## Table: maximum gap near the Fermi level and outward shift of the neighbours for point defects in crystals that contain rubidium

Below are the maximum gap near the Fermi level and outward shift of the neighbours of 10 point defects in crystals that contain rubidium. None of these numbers comes from experiment. They were all calculated in VASP 6.6.1 at the PBEsol level.

| crystal | crystal structure | defect | max. gap near the Fermi level (eV) | mean outward shift of neighbours (Å) |
|---|---|---|---|---|
| RbAuSe | Cmcm | Au-on-Se antisite, +1.6% biaxial strain in the (100) plane, cell of 24 atoms | 0.59 | -0.203 |
| Rb2KAu3Sb2 | R-3m | Rb vacancy, cell of 31 atoms | 0.67 | -0.096 |
| Rb2PtCl6 | Fm-3m | Pt vacancy, cell of 35 atoms | 0.69 | -0.077 |
| CsRbH2 | P4/mmm | Rb-on-Cs antisite, cell of 32 atoms | 2.17 | -0.050 |
| CsRbSnBr6 | F-43m | Rb-on-Cs antisite, cell of 36 atoms | 2.11 | -0.025 |
| CsRbSnCl6 | F-43m | Cs-on-Rb antisite, cell of 36 atoms | 2.53 | 0.032 |
| Rb2AgMoCl6 | Fm-3m | Rb vacancy, cell of 29 atoms | 0.98 | 0.071 |
| Rb2PbCl6 | Fm-3m | Rb vacancy, cell of 35 atoms | 1.13 | 0.086 |
| Rb2CaZnF6 | P4/mmm | Rb vacancy, cell of 29 atoms | 5.05 | 0.108 |
| RbMgBO3 | P6_3/mmc | Mg vacancy, cell of 35 atoms | 4.42 | 0.501 |

For the Mg vacancy in RbMgBO3 the outward shift of the neighbours is 0.501 Å. No crystal in the table goes above that. For the Au-on-Se antisite in RbAuSe it is -0.203 Å, and none goes below. A rough rule holds in this set. A larger outward shift of the neighbours tends to come with a larger maximum gap near the Fermi level. Treat it as a tendency only. Not every pair follows the trend. For the Rb vacancy in Rb2AgMoCl6 the outward shift of the neighbours is 0.071 Å and the maximum gap near the Fermi level is 0.98 eV. For the Rb-on-Cs antisite in CsRbH2 they are -0.050 Å and 2.17 eV. So the Rb vacancy in Rb2AgMoCl6 has the larger outward shift of the neighbours, but its maximum gap near the Fermi level is smaller.